Band gap and Debye temperature of crystals that contain oxygen

This table holds band gap and Debye temperature for 13 crystals that contain oxygen. The values come from PBE calculations in VASP 6.6.1. The mean atomic mass is not a calculated result but follows from the formula.

| crystal | band gap (eV) | mean atomic mass (u) | elastic Debye temperature (K) |
|---|---|---|---|
| HgO (wurtzite) | 0.000 | 108.3 | 112.30 |
| SnPbBi2O6 (R-3) | 1.717 | 84.0 | 253.27 |
| LaO (rock salt) | 0.000 | 77.5 | 379.44 |
| MoPbO3 (cubic perovskite) | 0.000 | 70.2 | 331.82 |
| La2SnPbO6 (R-3) | 2.591 | 70.0 | 312.21 |
| BaRuO3 (cubic perovskite) | 0.000 | 57.3 | 478.37 |
| Ta2Zn2O7 (Fd-3m) | 1.620 | 55.0 | 451.61 |
| Sr2GaSbO6 (P4/mmm) | 0.249 | 46.3 | 548.49 |
| SrZrO3 (cubic perovskite) | 3.310 | 45.4 | 564.14 |
| Ba2SrTi3O9 (P3m1) | 2.416 | 43.3 | 390.35 |
| YGaO3 (P3m1) | 1.105 | 41.3 | 398.72 |
| ZrO2 (fluorite) | 3.307 | 41.1 | 611.30 |
| Ca4Al6SO12 (I-43m) | 3.727 | 23.8 | 471.07 |

The Debye temperature is highest for ZrO2 (611.30 K) and lowest for HgO (112.30 K). Debye temperature and mean atomic mass mostly move in opposite directions here. One exception: BaRuO3 has a higher Debye temperature than Ba2SrTi3O9 (478.37 K against 390.35 K), while its mean atomic mass is higher (57.3 u against 43.3 u). Averaged over the 3 crystals that contain lead, the Debye temperature is 299.10 K. The remaining crystals average 440.58 K.